## Crystals of space group R-3m compared by density of states near the Fermi level and Fermi velocity

The table lists density of states near the Fermi level and Fermi velocity for 20 crystals of space group R-3m, calculated at the revTPSS level with VASP. The calculations use structures previously relaxed with PBEsol. Mean atomic masses are taken from the formulas rather than computed.

```
crystal	DOS within 0.2 eV of the Fermi level (states/eV per atom)	mean Fermi velocity (×10⁵ m/s)	mean atomic mass (u)
HfWC2	0.273	6.24	96.59
TiCu	1.078	3.50	55.71
Al3Pt	0.281	7.22	69.01
Al3Ir	0.395	6.36	68.29
CsTlH2	0.167	6.06	84.83
FeNi3	1.078	2.96	57.98
TiW3	0.857	4.80	149.85
TiTa3	1.547	4.01	147.68
NiCu2Ag	0.527	5.55	73.41
Al3Ni	0.280	7.13	34.91
Hf2CO	0.261	7.31	96.25
CoNi	1.051	3.55	58.81
FePt3	0.945	4.55	160.27
FePd3	0.896	3.88	93.78
NiCuRu2	1.256	3.19	81.09
NiAgRu2	1.298	3.13	92.18
Ag	0.273	12.95	107.87
NiPd	1.303	3.15	82.56
Zr2NO	0.390	7.28	53.11
Sn2CO	0.374	6.21	66.36
```

A higher density of states near the Fermi level tends to go with a lower Fermi velocity. Compared with CsTlH2, Zr2NO has a higher density of states near the Fermi level, 0.390 states/eV per atom against 0.167 states/eV per atom, but a higher Fermi velocity, 7.28 ×10⁵ m/s against 6.06 ×10⁵ m/s. Likewise, the higher density of states near the Fermi level of TiTa3 relative to FeNi3 (1.547 states/eV per atom vs. 1.078 states/eV per atom) coincides with a higher Fermi velocity (4.01 ×10⁵ m/s vs. 2.96 ×10⁵ m/s). Among these crystals, Ag shows the highest Fermi velocity and FeNi3 the lowest, with 12.95 ×10⁵ m/s and 2.96 ×10⁵ m/s.